## Computed volume per atom and density for crystals of space group Pmmm

Take 16 crystals of space group Pmmm. Their volume per atom and density, as listed below, were obtained from MACE-MPA-0 calculations in MACE 0.3.16. The mean atomic mass needs no calculation of this kind. You can read it off the formula.

| crystal | mean atomic mass (u) | volume per atom (Å³) | density (g/cm³) |
|---|---|---|---|
| Zr2SiGeO8 | 34.3 | 11.22 | 5.070 |
| SrCaTiMnO6 | 32.6 | 11.61 | 4.671 |
| Au3Pd3Ir4 | 167.9 | 15.59 | 17.879 |
| Hf2NbVC4 | 68.6 | 11.46 | 9.945 |
| Mn2AlGa | 51.6 | 13.55 | 6.331 |
| CoNiPtW | 124.1 | 13.17 | 15.648 |
| Zr3TiO8 | 37.5 | 10.95 | 5.681 |
| In3Ru2Pb | 125.6 | 22.34 | 9.340 |
| HfSi2GeO8 | 36.3 | 9.65 | 6.242 |
| TaNb3P4 | 72.9 | 15.13 | 8.005 |
| Ga3InN4 | 47.5 | 10.58 | 7.455 |
| ZnAlCuAs2 | 61.2 | 20.68 | 4.911 |
| ZrNbSi2 | 60.1 | 16.89 | 5.908 |
| NiCu7Ag2Pt2 | 92.5 | 13.56 | 11.323 |
| Hf2TiNbO8 | 52.1 | 12.16 | 7.121 |
| BaSrGa4 | 84.0 | 27.71 | 5.032 |

Put the mean atomic mass next to the volume per atom. Where the mean atomic mass is higher, the volume per atom is mostly larger as well. Compare CoNiPtW with ZnAlCuAs2. The mean atomic mass is 124.1 u for CoNiPtW and 61.2 u for ZnAlCuAs2. The volume per atom is 13.17 Å³ for CoNiPtW and 20.68 Å³ for ZnAlCuAs2. So here the trend breaks, since the volume per atom of CoNiPtW is smaller. The mean atomic mass of CoNiPtW is 124.1 u. That of In3Ru2Pb is 125.6 u, nearly the same. But their volume per atom values, 13.17 Å³ and 22.34 Å³, are clearly apart.